### Record of mean nearest-neighbour distance and Young's modulus for crystals that contain molybdenum

Runs in UPET 0.3.1 with PET-MAD-S 1.6+D3(BJ) gave the mean nearest-neighbour distance and Young's modulus of the 10 crystals that contain molybdenum listed in the table. The column for mean atomic mass came from the chemical formula alone, not from any calculation. Whether every one of these crystals can actually be made was not settled by the calculations, and some are known only on paper.

```
crystal     structure  mean atomic mass (u)  mean nearest-neighbour distance (Å)  Young's modulus (GPa)
Mo3Se2S4           P1                 63.78                               2.4288                  81.93
MoPBr          P6_3mc                 68.94                               2.4787                  81.56
W2MoSi4Ge2         C2                 80.14                               2.5531                 357.75
W3MoO8           Imm2                 64.62                               2.0271                 147.87
W2Mo2Te5S3         Pm                107.81                               2.5324                  58.20
MoAsBr            R3m                 83.59                               2.5550                  68.14
W2MoSe2S4          Cm                 83.31                               2.4287                  88.59
Li2TiMoO6          R3                 25.37                               1.8479                 150.77
WMoTe4          P-6m2                131.70                               2.7227                  52.45
MoS2              R3m                 53.36                               2.4039                  99.55
```

The Young's modulus was highest for W2MoSi4Ge2 (357.75 GPa) and lowest for WMoTe4 (52.45 GPa). The table showed a tendency for the mean atomic mass to be lower in crystals whose Young's modulus was higher. One case ran the other way: W2MoSi4Ge2, with the higher Young's modulus (357.75 GPa against 81.93 GPa for Mo3Se2S4), had a mean atomic mass of 80.14 u, higher than the 63.78 u of Mo3Se2S4. For W2MoSe2S4 and MoPBr the tendency did not hold either. The Young's modulus was 88.59 GPa for W2MoSe2S4 and 81.56 GPa for MoPBr, so the Young's modulus of W2MoSe2S4 was higher. The mean atomic mass was 83.31 u for W2MoSe2S4 and 68.94 u for MoPBr, so the mean atomic mass of W2MoSe2S4 was higher.